## Refractive index and bulk modulus for a set of crystals of space group Fm-3m

We calculated the refractive index and bulk modulus of 8 crystals of space group Fm-3m with PBE, using VASP 6.6.1. The results are given in the table.

```
crystal     long-wavelength refractive index  bulk modulus (GPa)
Rb2SnBr6                               1.807                9.38
Cs2NaLaCl6                             1.627               16.64
K2LiAlF6                               1.433               48.43
K2MgZnF6                               1.473               68.94
Ba2ZrPbO6                              2.302              126.39
Ba2TiPbO6                              2.505              130.59
Ba2NbAlO6                              2.210              157.22
Ba2HfTiO6                              2.344              160.85
```

There is a tendency for the refractive index to increase with the bulk modulus. For K2LiAlF6 and Rb2SnBr6 the order is not as expected. K2LiAlF6 has a higher bulk modulus (48.43 GPa against 9.38 GPa) and a lower refractive index (1.433 against 1.807). The mean bulk modulus is 143.76 GPa over the 4 crystals that contain barium and 35.85 GPa over the remaining ones. The calculations say nothing about whether each of these crystals can be made. Some are known only on paper.